## Crystals of four elements and their calculated effective electron mass and band gap

The effective electron mass and band gap of the 6 crystals of four elements in the following table are calculated values, obtained with rSCAN as implemented in GPAW. Each structure entered these calculations after a prior relaxation with PBEsol. The column of mean atomic masses is taken from the formulas and does not come from the calculations.

| crystal | electron mass (mₑ) | band gap (eV) | mean atomic mass (u) |
|---|---|---|---|
| Al3Ga3AsP5 (P3m1) | 0.32 | 1.578 | 43.3 |
| Al4GaInN6 (Cm) | 0.27 | 2.874 | 31.4 |
| AlBSbAs (R3m) | 0.33 | 0.906 | 58.6 |
| LiTa2HO6 (R3) | 1.52 | 3.996 | 46.6 |
| ZnAl4CdO8 (F-43m) | 0.35 | 3.861 | 29.6 |
| HfSi2SnO8 (I-4m2) | 0.45 | 3.641 | 40.1 |

The effective electron mass and the band gap tend to rise together: where the effective electron mass is larger, the band gap is mostly larger too. AlBSbAs and Al4GaInN6 go against this: AlBSbAs has the larger effective electron mass of the two (0.33 mₑ against 0.27 mₑ), yet its band gap is smaller (0.906 eV against 2.874 eV). The band gap ranges from 0.906 eV for AlBSbAs up to 3.996 eV for LiTa2HO6. For the 3 crystals that contain oxygen, the mean band gap comes to 3.833 eV, and for the others to 1.786 eV. Whether every crystal listed here can be made is not something these calculations reveal, and some are known only as computed structures.